We consider here 8 elemental crystals, whose density of states near the Fermi level and Fermi velocity were computed with WC in PySCF 2.15.1 and are listed in the table that follows. Structural relaxation had been carried out in advance with PBE.

```json
[
  {"crystal": "Fe", "structure": "bcc", "DOS within 0.2 eV of the Fermi level (states/eV per atom)": 0.9, "mean Fermi velocity (×10⁵ m/s)": 4.1},
  {"crystal": "Al", "structure": "fcc", "DOS within 0.2 eV of the Fermi level (states/eV per atom)": 0.4, "mean Fermi velocity (×10⁵ m/s)": 14.5},
  {"crystal": "Nb", "structure": "bcc", "DOS within 0.2 eV of the Fermi level (states/eV per atom)": 1.5, "mean Fermi velocity (×10⁵ m/s)": 5.6},
  {"crystal": "Sc", "structure": "hcp", "DOS within 0.2 eV of the Fermi level (states/eV per atom)": 2.0, "mean Fermi velocity (×10⁵ m/s)": 2.3},
  {"crystal": "K", "structure": "bcc", "DOS within 0.2 eV of the Fermi level (states/eV per atom)": 0.7, "mean Fermi velocity (×10⁵ m/s)": 8.5},
  {"crystal": "La", "structure": "hcp", "DOS within 0.2 eV of the Fermi level (states/eV per atom)": 1.8, "mean Fermi velocity (×10⁵ m/s)": 3.7},
  {"crystal": "Y", "structure": "hcp", "DOS within 0.2 eV of the Fermi level (states/eV per atom)": 2.0, "mean Fermi velocity (×10⁵ m/s)": 2.7},
  {"crystal": "Ag", "structure": "hcp", "DOS within 0.2 eV of the Fermi level (states/eV per atom)": 0.3, "mean Fermi velocity (×10⁵ m/s)": 13.3}
]
```

At 14.5 ×10⁵ m/s, the Fermi velocity of Al is the highest in the table, whereas that of Sc, at 2.3 ×10⁵ m/s, is the lowest. There is a general tendency for the Fermi velocity to be lower in those crystals whose density of states near the Fermi level is higher. Compare Al with Ag: the density of states near the Fermi level is higher for Al (0.4 states/eV per atom, against 0.3 states/eV per atom), whereas the Fermi velocity is higher (14.5 ×10⁵ m/s, against 13.3 ×10⁵ m/s).